## A table of net spin moment per atom and work function for films that contain cobalt

The table lists the net spin moment per atom and work function of 8 films that contain cobalt, calculated with PBE in SIESTA. Before these calculations, the structures were relaxed with a different method, PBEsol.

```
crystal       crystal structure                    film  net moment per atom (μB)  work function (eV)
Fe2CoO3(001)             I4/mmm                  19.0 Å                      1.83               3.669
CoPd(10-10)                R-3m                   3.8 Å                      1.19               4.483
AlFeCo2(010)                  –  8 Å, Al at the surface                      1.25               4.515
CoRh(10-11)                R-3m                   6.7 Å                      1.00               4.495
CoAg(11-20)                R-3m                   8.0 Å                      0.85               3.872
FeCo(100)                  Cmmm                   6.9 Å                      2.27               3.620
CoCu3(001)                 C2/c                   7.0 Å                      0.39               4.320
FeCoB(010)                 Ima2                   7.5 Å                      1.08               3.380
```

Comparing the work function with the net spin moment per atom across the table reveals no clear pattern. The 4 crystals that contain iron have a mean net spin moment per atom of 1.61 μB, while the others have one of 0.86 μB. The net spin moment per atom of FeCo(100), 2.27 μB, is the largest value in the table, and that of CoCu3(001), 0.39 μB, is the smallest.